The table lists the density, effective electron mass, mean nearest-neighbour distance and formation energy of 13 crystals that contain silicon. I calculated all values with PBEsol in VASP.

| crystal | structure | density (g/cm³) | electron mass (mₑ) | mean nearest-neighbour distance (Å) | formation energy (eV/atom) |
|---|---|---|---|---|---|
| SiGe4Sn | C2 | 5.63 | 0.068 | 2.47 | 0.1346 |
| MgSiO3 | R32 | 3.82 | 0.383 | 1.84 | -2.7673 |
| Cd2SiGeAs2P2 | C2 | 4.86 | 0.067 | 2.37 | -0.1035 |
| ZrSi5N8 | R-3m | 4.42 | 0.471 | 1.84 | -1.0217 |
| HfSiGe2O8 | Immm | 6.75 | 0.312 | 1.85 | -2.4096 |
| WSiSn2O8 | R3m | 3.00 | 0.664 | 1.76 | -1.8359 |
| Cs2SiTe4 | P-1 | 4.50 | 0.680 | 2.87 | -0.5932 |
| HfSiO4 | P-6m2 | 3.26 | 0.653 | 1.70 | -3.1111 |
| HfSi3C4 | P-4m2 | 5.56 | 0.373 | 1.93 | -0.0976 |
| ZrSi3O8 | Fmm2 | 2.04 | 0.743 | 1.64 | -2.9506 |
| MgCu2SiSe4 | Pmn2_1 | 4.75 | 0.123 | 2.35 | -0.5219 |
| Li4SiO4 | Cmcm | 2.46 | 0.611 | 1.78 | -2.4396 |
| Si3GeP4SeO | P1 | 3.17 | 0.312 | 2.08 | -0.4441 |

Where the effective electron mass is larger, the density is mostly lower. Cs2SiTe4 does not follow this: its effective electron mass is larger than that of Si3GeP4SeO (0.680 mₑ against 0.312 mₑ), yet its density is higher (4.50 g/cm³ against 3.17 g/cm³).